This table holds calculated formation energy and density of states near the Fermi level for 7 crystals that contain indium. I ran the calculations in GPAW 26.7.0 at the PBEsol level. I did not calculate the mean atomic mass. It follows directly from the formula of each crystal.

| crystal | formation energy (eV/atom) | DOS within 0.2 eV of the Fermi level (states/eV per atom) | mean atomic mass (u) |
|---|---|---|---|
| InBiSbAs (R3m) | 0.07 | 0.572 | 130.12 |
| LuMgZn3In3 (P-4m2) | −0.16 | 0.380 | 92.48 |
| BaInAs (I4_1md) | −0.67 | 0.363 | 109.02 |
| Zr2InNi2 (P4/mbm) | −0.56 | 0.615 | 82.93 |
| In8CdFe (C222) | 0.11 | 0.567 | 108.68 |
| In2NiCu2Au (P3m1) | −0.08 | 0.293 | 102.07 |
| Ga3InB (Pm-3m) | 0.38 | 0.460 | 66.96 |

No crystal here has a density of states near the Fermi level above that of Zr2InNi2 (0.615 states/eV per atom) or below that of In2NiCu2Au (0.293 states/eV per atom). In these data the density of states near the Fermi level shows no clear dependence on the formation energy.